Change in volume per atom and distance to the site's neighbours across a set of point defects in crystals that contain copper

These 12 point defects in crystals that contain copper are listed with their change in volume per atom and distance to the site's neighbours, which we calculated with r2SCAN in the unnamed code.

```
crystal     crystal structure                      defect  change in volume (%)  mean distance to neighbours (Å)
Ba2CuO3                  Immm   S-doped, cell of 30 atoms                 4.214                             2.27
Cu2O                    Pn-3m  Na-doped, cell of 24 atoms                 2.529                             2.12
AlCuS2                  I-42d  Ge-doped, cell of 32 atoms                 1.310                             2.41
Al2Cu                  I4/mcm                    3.12% Na                 1.244                             3.00
Cu2ZnSnS4                 I-4   Y-doped, cell of 32 atoms                 1.140                             2.59
Cu                        fcc  Ga-doped, cell of 27 atoms                 0.814                             2.55
CuPt                     R-3m  Ag-doped, cell of 32 atoms                 0.384                             2.70
CaCuO2                 P4/mmm   N-doped, cell of 32 atoms                 0.339                             1.87
HfCu2P2                 P-3m1  Sc-doped, cell of 30 atoms                 0.174                             2.67
Cu3AsS4                 I-42m  Ge-doped, cell of 32 atoms                -0.232                             2.25
KCu4S3                 P4/mmm   Y-doped, cell of 32 atoms                -2.735                             3.56
Cu2ZnSnSe4              I-42m   B-doped, cell of 32 atoms                -4.715                             2.13
```

- S-doped Ba2CuO3 has the largest change in volume per atom in the table, 4.214 %, while B-doped Cu2ZnSnSe4 has the smallest, -4.715 %.
- There is no clear pattern between distance to the site's neighbours and change in volume per atom across these crystals.
- The mean change in volume per atom is 2.361 % for the 3 crystals that contain oxygen and -0.291 % for all the others.